# Distance to the site's neighbours and change in volume per atom for a set of point defects in crystals that contain molybdenum

Below are distance to the site's neighbours and change in volume per atom of 9 point defects in crystals that contain molybdenum, calculated with r2SCAN+D3(BJ) using the unnamed plane-wave code.

```
crystal,crystal structure,defect,mean distance to neighbours (Å),change in volume (%)
MoSe2,P6_3/mmc,12.5% V,2.4776,-0.7
W3MoS8,P-6m2,"Sb-doped, cell of 36 atoms",2.7705,1.8
W2Mo2TeS7,P3m1,"Cl-doped, cell of 36 atoms",2.5297,0.1
AlMoB,Cmcm,5.56% W,2.3422,0.0
Mo,bcc,"Ag-doped, cell of 32 atoms",2.7836,0.3
NbMo3S8,Pmm2,3.12% P,2.4184,-0.2
MoSeS,R3m,"11.1% Cl, −3% biaxial strain in the (0001) plane",2.4649,0.1
MoN,WC type,"S-doped, cell of 36 atoms",2.3131,2.5
Mo4Te3S5,P3m1,"V-doped, cell of 48 atoms",2.6623,-0.5
```

At the top of the range in distance to the site's neighbours stands Ag-doped Mo with 2.7836 Å. At the bottom stands S-doped MoN with 2.3131 Å. No clear trend links distance to the site's neighbours to change in volume per atom in this set. Sb-doped W3MoS8 and Ag-doped Mo have nearly the same distance to the site's neighbours, 2.7705 Å and 2.7836 Å, but clearly different changes in volume per atom, 1.8 % and 0.3 %.